### Point defects in crystals that contain aluminium, with calculated maximum shift of a host atom and defect formation energy

Below are 9 point defects in crystals that contain aluminium. For each, the table gives maximum shift of a host atom and defect formation energy as calculated with PET-OMat-S in UPET 0.3.1.

```json
[
  {"crystal": "AlGa2P3", "crystal structure": "P3m1", "defect": "Al vacancy, cell of 23 atoms", "max. shift of a host atom (Å)": 0.177, "defect formation energy (eV)": 4.7},
  {"crystal": "Al2AsP", "crystal structure": "P-4m2", "defect": "Al-on-P antisite, cell of 32 atoms", "max. shift of a host atom (Å)": 0.197, "defect formation energy (eV)": 3.9},
  {"crystal": "AlSb", "crystal structure": "zinc blende", "defect": "Sb vacancy, cell of 53 atoms", "max. shift of a host atom (Å)": 0.250, "defect formation energy (eV)": 3.4},
  {"crystal": "AlIn4As2P3", "crystal structure": "R3m", "defect": "In-on-As antisite (site 2 of 2), cell of 30 atoms", "max. shift of a host atom (Å)": 0.197, "defect formation energy (eV)": 2.0},
  {"crystal": "Al4Ga2P3N3", "crystal structure": "P3m1", "defect": "Cu interstitial, cell of 49 atoms", "max. shift of a host atom (Å)": 0.347, "defect formation energy (eV)": 1.6},
  {"crystal": "AlGa2In2As5", "crystal structure": "R3m", "defect": "As-on-Ga antisite (site 2 of 2), cell of 40 atoms", "max. shift of a host atom (Å)": 0.112, "defect formation energy (eV)": 1.6},
  {"crystal": "AlGa2InSb4", "crystal structure": "R3m", "defect": "In interstitial, cell of 33 atoms", "max. shift of a host atom (Å)": 2.688, "defect formation energy (eV)": 1.3},
  {"crystal": "AlBSbAs", "crystal structure": "R3m", "defect": "H interstitial, cell of 29 atoms", "max. shift of a host atom (Å)": 0.644, "defect formation energy (eV)": 0.7},
  {"crystal": "Sc5Al3N8", "crystal structure": "Cmm2", "defect": "Sc-on-Al antisite (site 1 of 2), cell of 32 atoms", "max. shift of a host atom (Å)": 0.081, "defect formation energy (eV)": -1.5}
]
```

In this table, maximum shift of a host atom and defect formation energy show no clear relation. The largest maximum shift of a host atom is that of the In interstitial in AlGa2InSb4, at 2.688 Å. The smallest maximum shift of a host atom is that of the Sc-on-Al antisite in Sc5Al3N8, at 0.081 Å. The energies listed assume neutral defects and the pure elements as the source and sink of atoms.